## Crystals that contain sulfur and their maximum zone-centre phonon frequency without LO shift, volume per atom and elastic constant C13

For 7 crystals that contain sulfur, we compute the maximum zone-centre phonon frequency without LO shift, volume per atom and elastic constant C13 with SevenNet-0, using SevenNet, and collect the results in the table below.

```json
[
  {"crystal": "Sc2GaInS6 (R3)", "max. phonon at Γ, no LO shift (cm⁻¹)": 318, "volume per atom (Å³)": 21.0, "C13 (GPa)": 55.06},
  {"crystal": "Zn4CdS5 (I-4m2)", "max. phonon at Γ, no LO shift (cm⁻¹)": 289, "volume per atom (Å³)": 21.3, "C13 (GPa)": 55.97},
  {"crystal": "MgAg2SiS4 (I-4)", "max. phonon at Γ, no LO shift (cm⁻¹)": 437, "volume per atom (Å³)": 22.3, "C13 (GPa)": 44.45},
  {"crystal": "Mg2Zn3Se2S3 (R3m)", "max. phonon at Γ, no LO shift (cm⁻¹)": 311, "volume per atom (Å³)": 22.7, "C13 (GPa)": 37.50},
  {"crystal": "GaIn2BiS6 (R3)", "max. phonon at Γ, no LO shift (cm⁻¹)": 294, "volume per atom (Å³)": 22.9, "C13 (GPa)": 48.03},
  {"crystal": "Hg3Se2S (I-4m2)", "max. phonon at Γ, no LO shift (cm⁻¹)": 211, "volume per atom (Å³)": 29.6, "C13 (GPa)": 39.59},
  {"crystal": "In4CdSb4S (R3m)", "max. phonon at Γ, no LO shift (cm⁻¹)": 251, "volume per atom (Å³)": 34.6, "C13 (GPa)": 27.34}
]
```

In4CdSb4S has the largest volume per atom in the table (34.6 Å³), and Sc2GaInS6 has the smallest volume per atom (21.0 Å³). As a rule, the table shows a smaller volume per atom for crystals whose elastic constant C13 is higher. Zn4CdS5 does not follow this trend. Its elastic constant C13 is higher than that of Sc2GaInS6 (55.97 GPa against 55.06 GPa), but its volume per atom is larger (21.3 Å³ against 21.0 Å³).